# Films that contain tungsten: work function and density of states near the Fermi level

Here, 19 films that contain tungsten are listed with their work function and density of states near the Fermi level. Each value was computed with PBE in VASP 6.6.1. The structures used here come from an earlier relaxation with PBEsol.

```
crystal          crystal structure                     film  work function (eV)  DOS within 0.2 eV of the Fermi level (states/eV per atom)
WMoSi4(100)                   C2/m                   15.6 Å               4.492                                                       0.29
WSiC2(11-20)                  P3m1                    9.3 Å               4.537                                                       0.35
WMo2Si2Ge4(001)               C2/m                   18.7 Å               4.407                                                       0.36
W2SiC(11-20)                 P-6m2                    7.4 Å               4.439                                                       0.48
WMoGe4(110)                   Cmme                    8.1 Å               4.615                                                       0.52
NbWO4(010)                    Cmmm                    3.5 Å               5.074                                                       0.53
WN(11-20)                  WC type                    8.5 Å               4.472                                                       0.53
WMoSi3Ge(010)                 Amm2                    9.1 Å               4.279                                                       0.53
W2C(010)                      Pbcn                   12.1 Å               4.353                                                       0.54
HfWC(11-20)                   P3m1                    4.6 Å               3.507                                                       0.58
WMo(001)                      Imma                   17.8 Å               4.681                                                       0.63
VW2Si6(010)                   C2/m                    9.0 Å               4.277                                                       0.65
W6Mo(110)                     C2/m                   13.0 Å               4.542                                                       0.67
TaWSi2Ge2(010)                Amm2                    7.0 Å               4.249                                                       0.68
W2Mo5(0001)                   R-3m                   19.0 Å               3.958                                                       0.71
W2Mo3(100)                       –  13 Å, Mo at the surface               4.110                                                       0.74
TiWGe(10-10)                 P-62m                   18.2 Å               4.281                                                       0.78
AgW3(010)                     Cmmm                    6.6 Å               4.707                                                       0.88
WGe2(110)                   I4/mmm                    4.7 Å               4.508                                                       0.93
```

Among these crystals, the work function is largest for NbWO4(010), with 5.074 eV. It is smallest for HfWC(11-20), with 3.507 eV. The density of states near the Fermi level does not show a clear connection to the work function here.